### Calculated values: elastic constant C11 and density of crystals of space group R3m

Below are 6 crystals of space group R3m with their elastic constant C11 and density. The values come from calculations with LDA, run in SIESTA 5.4.2. The mean atomic mass needs no calculation. The formula alone fixes it.

| crystal | mean atomic mass (u) | C11 (GPa) | density (g/cm³) |
|---|---|---|---|
| WS2 | 82.7 | 270.3 | 8.1 |
| CaSiGe | 46.9 | 127.9 | 3.5 |
| SiPbSbAs | 108.0 | 65.0 | 5.6 |
| Si6GeSn | 45.0 | 161.5 | 3.4 |
| MgZnSe2 | 61.9 | 93.4 | 4.4 |
| GaInSe2 | 85.6 | 82.5 | 5.5 |

Of these crystals, WS2 has the highest density, at 8.1 g/cm³. Si6GeSn has the lowest density, at 3.4 g/cm³. Where the density is higher, the mean atomic mass is mostly higher as well.

This does not hold for WS2 and SiPbSbAs. WS2 has the higher density of the two, 8.1 g/cm³ against 5.6 g/cm³. Its mean atomic mass of 82.7 u is lower than the 108.0 u of SiPbSbAs. Density is mean atomic mass over volume per atom. The atoms of SiPbSbAs are heavier than those of WS2. But the volume per atom is 31.966 Å³, against 16.942 Å³. So SiPbSbAs is the less dense of the two. The mean density is 4.2 g/cm³ for the 3 crystals that contain silicon and 6.0 g/cm³ for the rest.